Calculations with PET-OMat-S+D3(BJ) in UPET give the shear modulus, volume per atom and density of 8 crystals that contain strontium, collected in the table below. Mean atomic mass comes straight from the formula rather than from the calculations.

| crystal | structure | shear modulus (GPa) | volume per atom (Å³) | mean atomic mass (u) | density (g/cm³) |
|---|---|---|---|---|---|
| CsSrI2Cl | Pm | 5.6 | 45.98 | 101.96 | 3.683 |
| Cs5SrCaP3 | I-4m2 | 11.1 | 37.60 | 88.52 | 3.909 |
| Sr2Al3InS8 | Pm | 24.2 | 23.50 | 44.82 | 3.166 |
| SrScGeH | P-6m2 | 29.8 | 20.23 | 51.55 | 4.232 |
| SrReH9 | P6_3/mmc | 30.3 | 8.84 | 25.72 | 4.831 |
| SrCaH4 | P4/nmm | 30.8 | 14.55 | 21.96 | 2.505 |
| Sr6AlInN6 | P-6 | 37.9 | 19.65 | 53.68 | 4.537 |
| SrCaTi2O6 | Fm-3m | 109.7 | 11.77 | 31.94 | 4.507 |

SrCaTi2O6 tops the list for shear modulus with 109.7 GPa, while CsSrI2Cl comes last with 5.6 GPa. Where the shear modulus is higher, the volume per atom is mostly smaller. Sr6AlInN6 and SrReH9 go against this tendency. Sr6AlInN6 has the higher shear modulus (37.9 GPa against 30.3 GPa), yet its volume per atom is larger than that of SrReH9: 19.65 Å³ compared with 8.84 Å³.